# Effective electron mass, mean nearest-neighbour distance, density and effective hole mass of crystals of space group C2/m

Below are 10 crystals of space group C2/m with their effective electron mass, mean nearest-neighbour distance, density and effective hole mass. All values were calculated with vdW-DF-cx using SIESTA.

\begin{tabular}{lrrrr}
\hline
crystal & electron mass (mₑ) & mean nearest-neighbour distance (Å) & density (g/cm³) & hole mass (mₑ) \\
\hline
GeSnO3 & 0.447 & 1.9637 & 5.9 & 0.477 \\
Li3Al2GaO6 & 0.494 & 1.9859 & 3.9 & 1.408 \\
Li5SbO5 & 0.521 & 2.0182 & 3.5 & 1.596 \\
ScInO3 & 0.407 & 2.0598 & 5.4 & 2.551 \\
InBiO3 & 0.280 & 2.1965 & 8.2 & 0.943 \\
Sc5In2N7 & 0.456 & 2.2236 & 5.6 & 0.843 \\
AlCl3 & 1.087 & 2.3518 & 2.5 & 1.532 \\
LiAsBr4 & 0.581 & 2.6823 & 4.2 & 0.951 \\
InSe & 0.196 & 2.7061 & 6.1 & 0.234 \\
Hg2Pb3S5 & 0.279 & 2.8157 & 8.2 & 0.414 \\
\hline
\end{tabular}

Mean density: 3.9 g/cm³ for the 3 crystals that contain lithium, 6.0 g/cm³ for the rest. On the whole, as effective electron mass rises, density falls, with some departures. An exception: InBiO3, with effective electron mass 0.280 mₑ, has a density of 8.2 g/cm³, while InSe, with effective electron mass 0.196 mₑ, has 6.1 g/cm³. So InBiO3 has the larger effective electron mass, but its density is higher.